Calculations with PBEsol in Quantum ESPRESSO gave the band gap and volume per atom of 14 crystals that contain yttrium, which are collected in the table below.

| crystal | band gap (eV) | volume per atom (Å³) |
|---|---|---|
| LiY6In (P-6m2) | 0.0 | 27.936 |
| YTeF (P4/nmm) | 0.3 | 19.872 |
| YTl (CsCl type) | 0.0 | 25.949 |
| Y2Sc5N7 (R-3m) | 0.0 | 12.018 |
| YSc3InN5 (R3m) | 0.5 | 12.030 |
| Y3Ru (Pnma) | 0.0 | 25.645 |
| YCuSO (P-6m2) | 1.2 | 20.502 |
| YAl3N4 (P-43m) | 2.4 | 12.151 |
| Y2O3 (P2_1/m) | 2.8 | 13.441 |
| Y3Sc2GaN6 (P2/m) | 0.3 | 12.724 |
| YSc3Ag4 (Im-3m) | 0.0 | 20.274 |
| Y4MgZnSe8 (F-43m) | 0.6 | 26.757 |
| BaYMg4 (P-6m2) | 0.0 | 28.416 |
| YCuO3 (cubic perovskite) | 0.0 | 10.420 |

Of the crystals in the table, BaYMg4 had the largest volume per atom, at 28.416 Å³, and YCuO3 the smallest, at 10.420 Å³. No clear relation between the band gap and the volume per atom was apparent in this table. The 4 crystals that contain nitrogen had a mean volume per atom of 12.231 Å³, compared with 21.921 Å³ for the others.